### Formation energy, density and volume per atom for a set of crystals of space group R-3m

Values: formation energy, density and volume per atom of 12 crystals of space group R-3m, obtained from SevenNet-l3i5+D3(BJ) calculations run in SevenNet 0.13.0. The mean atomic mass is not a calculated result but follows from the formula.

| crystal | mean atomic mass (u) | formation energy (eV/atom) | density (g/cm³) | volume per atom (Å³) |
|---|---|---|---|---|
| Bi8Te9 | 165.9 | −0.2228 | 8.179 | 33.7 |
| Sb2Te3 | 125.3 | −0.1431 | 6.625 | 31.4 |
| BiSbTeSe2 | 123.3 | −0.2664 | 7.071 | 28.9 |
| Sb2Se3 | 96.1 | −0.2855 | 6.161 | 25.9 |
| GaGeTe | 90.0 | −0.2174 | 5.391 | 27.7 |
| ZrHf3S8 | 73.6 | −1.6798 | 5.516 | 22.2 |
| Sb2S3 | 67.9 | −0.3572 | 4.897 | 23.0 |
| SiGe5N8 | 35.9 | −0.2989 | 6.120 | 9.8 |
| Zn2AlGa3O8 | 35.4 | −2.0511 | 5.678 | 10.3 |
| CuScO2 | 35.1 | −2.3816 | 4.593 | 12.7 |
| HfSi5N8 | 30.8 | −1.0994 | 5.632 | 9.1 |
| Si5GeN8 | 23.2 | −0.9607 | 4.513 | 8.5 |

The formation energy mostly rises with the mean atomic mass: a higher mean atomic mass tends to come with a higher formation energy. Compare Zn2AlGa3O8 and Si5GeN8: the mean atomic mass is 35.4 u against 23.2 u, so higher for Zn2AlGa3O8, but the formation energy of Zn2AlGa3O8, −2.0511 eV/atom, is lower than the −0.9607 eV/atom of Si5GeN8. For Sb2S3 −0.3572 eV/atom, Sb2Se3 −0.2855 eV/atom, Sb2Te3 −0.1431 eV/atom, where only one element changes down its group, the formation energy climbs at each step.